Table of minimum optical phonon frequency, maximum zone-centre phonon frequency without LO shift and elastic constant C11 for crystals of space group R3m that contain sulfur

Below are 10 crystals of space group R3m that contain sulfur with their minimum optical phonon frequency, maximum zone-centre phonon frequency without LO shift and elastic constant C11. The values come from calculations with LDA, run in VASP.

```json
[
  {"crystal": "GeS", "min. optical phonon at Γ (cm⁻¹)": 89.7, "max. phonon at Γ, no LO shift (cm⁻¹)": 154.6, "C11 (GPa)": 138.4},
  {"crystal": "Zn3CdSe3S", "min. optical phonon at Γ (cm⁻¹)": 56.6, "max. phonon at Γ, no LO shift (cm⁻¹)": 292.2, "C11 (GPa)": 112.1},
  {"crystal": "Cd2Sn2Se3S", "min. optical phonon at Γ (cm⁻¹)": 46.6, "max. phonon at Γ, no LO shift (cm⁻¹)": 207.0, "C11 (GPa)": 109.0},
  {"crystal": "ZnCdSeS", "min. optical phonon at Γ (cm⁻¹)": 48.2, "max. phonon at Γ, no LO shift (cm⁻¹)": 310.7, "C11 (GPa)": 105.8},
  {"crystal": "Zn3Cd2Se2S3", "min. optical phonon at Γ (cm⁻¹)": 31.1, "max. phonon at Γ, no LO shift (cm⁻¹)": 342.5, "C11 (GPa)": 105.2},
  {"crystal": "MgHgS2", "min. optical phonon at Γ (cm⁻¹)": 43.0, "max. phonon at Γ, no LO shift (cm⁻¹)": 341.1, "C11 (GPa)": 94.7},
  {"crystal": "MgCdSeS", "min. optical phonon at Γ (cm⁻¹)": 46.0, "max. phonon at Γ, no LO shift (cm⁻¹)": 347.8, "C11 (GPa)": 88.6},
  {"crystal": "CdHgSeS", "min. optical phonon at Γ (cm⁻¹)": 28.5, "max. phonon at Γ, no LO shift (cm⁻¹)": 259.7, "C11 (GPa)": 88.2},
  {"crystal": "Sn4SeS7", "min. optical phonon at Γ (cm⁻¹)": 52.3, "max. phonon at Γ, no LO shift (cm⁻¹)": 315.1, "C11 (GPa)": 83.2},
  {"crystal": "NaAlSeS", "min. optical phonon at Γ (cm⁻¹)": 45.5, "max. phonon at Γ, no LO shift (cm⁻¹)": 589.2, "C11 (GPa)": 58.8}
]
```

The elastic constant C11 and the maximum zone-centre phonon frequency without LO shift tend to run opposite. A higher elastic constant C11 usually comes with a lower maximum zone-centre phonon frequency without LO shift. Not every pair fits. For Zn3Cd2Se2S3 the elastic constant C11 is 105.2 GPa, for CdHgSeS it is 88.2 GPa, so Zn3Cd2Se2S3 has the higher elastic constant C11. Its maximum zone-centre phonon frequency without LO shift, 342.5 cm⁻¹, is still higher than that of CdHgSeS, 259.7 cm⁻¹.

MgCdSeS and Sn4SeS7 likewise do not follow the tendency. With 88.6 GPa, the elastic constant C11 of MgCdSeS is higher than the 83.2 GPa of Sn4SeS7. Its maximum zone-centre phonon frequency without LO shift of 347.8 cm⁻¹ is nonetheless higher than 315.1 cm⁻¹. Of these crystals, GeS has the highest elastic constant C11, at 138.4 GPa. NaAlSeS has the lowest elastic constant C11, at 58.8 GPa.